Table of crystals of two elements with densities of states near the Fermi level

We calculated the densities of states near the Fermi level of 9 crystals of two elements. The method was LAK. The calculations ran in VASP. Structure relaxation was done separately, with r2SCAN. Unlike the other values, the mean atomic mass is fixed by the formula.

```
crystal  structure  mean atomic mass (u)  DOS within 0.2 eV of the Fermi level (states/eV per atom)
CeIr5       P6/mmm                   184                                                        1.1
Zr5Te4        I4/m                   107                                                        0.6
Sn7C            Cm                   105                                                        0.2
PdRh5        P-3m1                   103                                                        1.4
Ag3Se2     P-42_1m                    96                                                        0.9
AlPd4         I4/m                    91                                                        0.5
TiSi2         Fddd                    35                                                        0.3
CrB       I4_1/amd                    31                                                        0.5
KN3         I4/mcm                    20                                                        1.8
```

The density of states near the Fermi level ranges from 0.2 states/eV per atom for Sn7C to 1.8 states/eV per atom for KN3. Sort the crystals by density of states near the Fermi level. The mean atomic mass then follows no clear trend.